Calculated lattice parameter a and formation energy, crystals of the CsCl type

We calculate lattice parameter a and formation energy for 6 crystals of the CsCl type with MACE-MPA-0, running MACE 0.3.16, and list the results below.

| crystal | a (Å) | formation energy (eV/atom) |
|---|---|---|
| MnFe | 2.8099 | 0.05 |
| CuPt | 3.0224 | -0.11 |
| TiAl | 3.1981 | -0.27 |
| AlAu | 3.2185 | -0.26 |
| ZrIr | 3.3204 | -0.76 |
| SrCd | 4.0795 | -0.34 |

The lattice parameter a is largest for SrCd (4.0795 Å) and smallest for MnFe (2.8099 Å). The table shows the lattice parameter a mostly running against the formation energy: higher formation energy, smaller lattice parameter a. Not every pair follows the pattern. For AlAu and TiAl, the formation energies are -0.26 eV/atom and -0.27 eV/atom, so AlAu has the higher formation energy, yet the lattice parameters a are 3.2185 Å and 3.1981 Å, and the lattice parameter a of AlAu is the larger one.